The following table holds results for 12 crystals that contain vanadium, namely their formation energy and volume per atom. These were computed with LDA in CP2K.

```
crystal           formation energy (eV/atom)  volume per atom (Å³)
VP (NiAs type)                         -0.95                12.664
VCrAs2 (Pmc2_1)                        -0.39                13.827
V2SnC (P6_3/mmc)                       -0.41                12.828
VMoN2 (P-3m1)                          -1.23                 8.980
V2Ge2Te5 (P-3m1)                       -0.08                24.534
V3Bi2 (R-3m)                            0.15                18.245
ZrTi2VSi4 (Pmm2)                       -0.51                14.660
TiVMo2Te8 (Pm)                         -0.33                24.328
VMoS4 (Pmma)                           -1.12                16.343
V2CN (P4/mmm)                          -1.02                 8.407
V3Ga3P8 (P-6)                          -0.02                19.226
LaYV2O8 (I-4)                          -3.29                12.090
```

The largest volume per atom in the table belongs to V2Ge2Te5 (24.534 Å³), and the smallest to V2CN (8.407 Å³). In this table, a higher formation energy mostly goes along with a larger volume per atom. One exception is V2SnC compared with VMoS4: its formation energy is higher, -0.41 eV/atom against -1.12 eV/atom, but its volume per atom of 12.828 Å³ is smaller than the 16.343 Å³ of VMoS4.